Using VASP with G0W0@PBE, we obtained the minimum direct gaps of 18 crystals that contain gallium, listed in the table below. Structures used here come from earlier relaxations with PBEsol. No calculation was needed for the mean atomic mass, which follows from the formula.

```
crystal    structure  minimum direct gap (eV)  mean atomic mass (u)
Al2GaP3        I-4m2                    2.595                 36.10
GaIn3P4         Pmm2                    1.389                 67.26
Ga2InBN4          Cm                    2.115                 40.14
GaAl3As4       P-4m2                    1.891                 56.29
ScGaIn2O6         R3                    4.032                 44.03
AlGa3P4         Amm2                    2.155                 45.01
Y3GaN4            Pm                    1.784                 49.06
Al2GaInN4       P2/m                    2.720                 36.82
AlGa2InO6      P-3m1                    3.876                 37.72
Y2AlGaN4        P2/m                    1.774                 41.32
GaP         wurtzite                    2.161                 50.35
Al2Ga2PN3         Pm                    1.467                 33.30
AlGa3P4         Pmm2                    2.147                 45.01
GaAlN2        Pmn2_1                    4.370                 31.18
Al5GaN6         P31m                    5.327                 24.06
YAl2GaN4          Pm                    3.846                 33.58
GaInN2        P6_3mc                    0.832                 53.14
Ga3SbP2        I-4m2                    1.190                 65.48
```

Al5GaN6 reaches the largest minimum direct gap in the table (5.327 eV), while GaInN2 has the smallest (0.832 eV). As the minimum direct gap grows, the mean atomic mass tends to fall, though not in every case. ScGaIn2O6 and Al2Ga2PN3 go against this tendency. ScGaIn2O6 has the larger minimum direct gap (4.032 eV against 1.467 eV), yet its mean atomic mass, 44.03 u, is higher than that of Al2Ga2PN3, 33.30 u. Averaged over the 7 crystals that contain phosphorus, the minimum direct gap is 1.872 eV. The remaining crystals average 2.961 eV.

These results say nothing about whether every crystal here can be made. Some of them exist only on paper.